Using UPET with PET-OMAD-S, we calculated the volume per atom, shear modulus and bulk modulus of 9 crystals of three elements. Here are the numbers.

| crystal | volume per atom (Å³) | shear modulus (GPa) | bulk modulus (GPa) |
|---|---|---|---|
| CaLaBi (Cmm2) | 32.89 | 13 | 37.8 |
| BaSr3S4 (Pm-3m) | 28.11 | 30 | 49.3 |
| Ga7SbAs6 (R3m) | 23.50 | 36 | 59.7 |
| Ba2HfO4 (I4/mmm) | 16.40 | 60 | 113.7 |
| SrPt2Si (P6_222) | 19.82 | 44 | 125.6 |
| ZnNiCu2 (P4/mmm) | 11.40 | 65 | 158.4 |
| MoSiC2 (R3m) | 11.43 | 85 | 215.5 |
| HfTi2N3 (I4/mmm) | 10.11 | 154 | 248.8 |
| TiNbRu6 (P4/mmm) | 14.01 | 106 | 264.4 |

For the volume per atom, the range runs from 10.11 Å³ for HfTi2N3 up to 32.89 Å³ for CaLaBi. On the whole, the shear modulus goes down as the volume per atom goes up: where the volume per atom is larger, the shear modulus is mostly lower. One exception is TiNbRu6 compared with ZnNiCu2: TiNbRu6 has the larger volume per atom of the two (14.01 Å³ against 11.40 Å³), yet its shear modulus is higher (106 GPa against 65 GPa).